### On the densities of states near the Fermi level of crystals that contain carbon

Calculations with PBE in FLEUR yield the densities of states near the Fermi level of 8 crystals that contain carbon, which the table collects. All structures used here had first been relaxed with PBEsol. The mean atomic mass is not a result of the calculations but follows directly from the formula.

| crystal | structure | mean atomic mass (u) | DOS within 0.2 eV of the Fermi level (states/eV per atom) |
|---|---|---|---|
| Zr4Sn2CN | P-3m1 | 78.54 | 0.406 |
| TaNb2C3 | P-6m2 | 67.13 | 0.807 |
| ZrMoC | P31m | 66.39 | 0.616 |
| ZrNb3C2 | Cm | 65.66 | 0.684 |
| Ba2CdPtC6 | Fm-3m | 65.42 | 1.071 |
| AlMoC | P31m | 44.98 | 0.650 |
| Ti2VCN2 | I4/mmm | 31.12 | 0.401 |
| Ti3C2F | P-4m2 | 31.10 | 0.863 |

No crystal here exceeds Ba2CdPtC6 in density of states near the Fermi level, and none falls below Ti2VCN2. Knowing the density of states near the Fermi level of a crystal here says little about its mean atomic mass. A nearly equal density of states near the Fermi level, 0.406 states/eV per atom for Zr4Sn2CN and 0.401 states/eV per atom for Ti2VCN2, does not mean a similar mean atomic mass. The values are 78.54 u and 31.12 u.